For 9 films with (110) faces, the electron affinity and band gap were calculated with PBE, using GPAW. The results are collected in the table that follows. The atomic positions and cell shapes come from a prior relaxation at the PBEsol level.

| crystal | crystal structure | film | electron affinity (eV) | band gap (eV) |
|---|---|---|---|---|
| Li3Sb(110) | Fm-3m | 9.2 Å | 2.854 | 0.88 |
| GaP(110) | zinc blende | 7.7 Å | 4.055 | 1.27 |
| BAs(110) | zinc blende | 10.1 Å | 4.752 | 0.38 |
| ZnSe(110) | zinc blende | 4.0 Å | 3.303 | 2.44 |
| Si3Ge(110) | Pmn2_1 | 10.4 Å, H-capped | 3.581 | 1.36 |
| BeTe(110) | zinc blende | 6.0 Å | 4.290 | 1.11 |
| InN(110) | zinc blende | 5.3 Å | 4.511 | 0.64 |
| Si2N2O(110) | Cmc2_1 | 9.4 Å | 2.779 | 3.71 |
| GaSb(110) | zinc blende | 8.6 Å | 3.748 | 0.62 |

The largest electron affinity in the table belongs to BAs(110) (4.752 eV), the smallest to Si2N2O(110) (2.779 eV). The table points to an inverse tendency: the band gap mostly declines as the electron affinity grows. One departure from the rule concerns GaP(110) and Li3Sb(110). Although GaP(110) has the larger electron affinity (4.055 eV, compared with 2.854 eV), its band gap of 1.27 eV is larger than the 0.88 eV of Li3Sb(110). One more counterexample is found in BeTe(110) and GaSb(110). Even though BeTe(110) has the larger electron affinity of the two (4.290 eV versus 3.748 eV), the band gap of BeTe(110) is larger, at 1.11 eV compared with 0.62 eV.